The table lists the electron affinity, ionisation energy and band gap of 12 films with (010) faces, calculated with HSE06 in VASP 6.6.1. The geometries come from an earlier relaxation with PBEsol.

| crystal | crystal structure | film | electron affinity (eV) | ionisation energy (eV) | band gap (eV) |
|---|---|---|---|---|---|
| Mg2SeS(010) | Pmmn | 21.3 Å | 2.7 | 5.5 | 2.8 |
| HfTiO4(010) | P2_1/m | 3.8 Å | 2.9 | 8.7 | 5.8 |
| Mg2SnS3(010) | Immm | 8.2 Å | 3.1 | 4.7 | 1.6 |
| Sb4Te5Se(010) | C2/m | 4.2 Å | 3.5 | 5.3 | 1.8 |
| CdAs(010) | Pbca | 7.8 Å | 3.6 | 4.9 | 1.3 |
| AlIn2SbAs2(010) | Imm2 | 8.6 Å | 3.7 | 5.1 | 1.3 |
| SnS(010) | Pnma | 8.0 Å | 3.8 | 5.5 | 1.7 |
| TiO2(010) | Pnma | 7.5 Å | 3.9 | 8.8 | 4.9 |
| Ge2TeS(010) | Cm | 11.9 Å | 3.9 | 5.0 | 1.1 |
| ZnGeN2(010) | Pna2_1 | 9.6 Å | 3.9 | 6.8 | 2.9 |
| TaVO5(010) | P2_1/m | 3.7 Å | 4.6 | 7.9 | 3.3 |
| Cu2SnS3(010) | Cc | 11.4 Å | 4.7 | 5.6 | 1.0 |

A larger band gap is, for the most part, accompanied by a higher ionisation energy. The tendency does not hold for Mg2SnS3(010) and Cu2SnS3(010). Although Mg2SnS3(010) has a larger band gap (1.6 eV, compared with 1.0 eV), its ionisation energy is lower: 4.7 eV against 5.6 eV. A mean band gap of 4.7 eV is found for the 3 crystals that contain oxygen, compared with 1.7 eV for the rest.